Below are the elastic constant C44 and Debye temperature of 20 crystals of space group P-3m1. None of these numbers comes from experiment. They were all calculated in UPET 0.3.1 at the PET-MAD-S 1.6 level.

```
crystal      C44 (GPa)  elastic Debye temperature (K)
Be2CdN2          53.10                            597
CsTlBr2          10.09                            102
AlGa2N3         137.71                            805
ZnSn2Te3         21.56                            168
Zr3C2            46.78                            454
Mg3P2            35.13                            479
Pb3Se2S          38.34                            189
Ti3Ta3Al2C4     145.97                            537
Lu2ScAl9         54.57                            429
Hf2TiSi3        104.51                            319
Ti3Mo3C2N4      181.86                            760
ScInN2          110.32                            636
KTlBr2           11.36                            125
MgPb2Se3         36.11                            215
Hf2TiC3         185.57                            597
SrHfCl2          34.78                            274
AlIn2Sb3         35.64                            217
HfTiN2          184.07                            569
Al2W4CN         126.79                            406
SrCaCu2P2        43.60                            405
```

In this set, Hf2TiC3 has the highest elastic constant C44: 185.57 GPa. CsTlBr2 lies at the other end, with 10.09 GPa. Now compare Debye temperature and elastic constant C44. Crystals with a higher Debye temperature mostly have a higher elastic constant C44 as well. This is a tendency, not a strict rule. Not every pair follows the trend. For Mg3P2 the Debye temperature is 479 K and the elastic constant C44 is 35.13 GPa. For Hf2TiSi3 they are 319 K and 104.51 GPa. So Mg3P2 has the higher Debye temperature, but its elastic constant C44 is lower. Look also at Be2CdN2 and Al2W4CN. Here Be2CdN2 has the higher Debye temperature of the two, with 597 K against 406 K. Still, its elastic constant C44 of 53.10 GPa is lower than the 126.79 GPa found for Al2W4CN.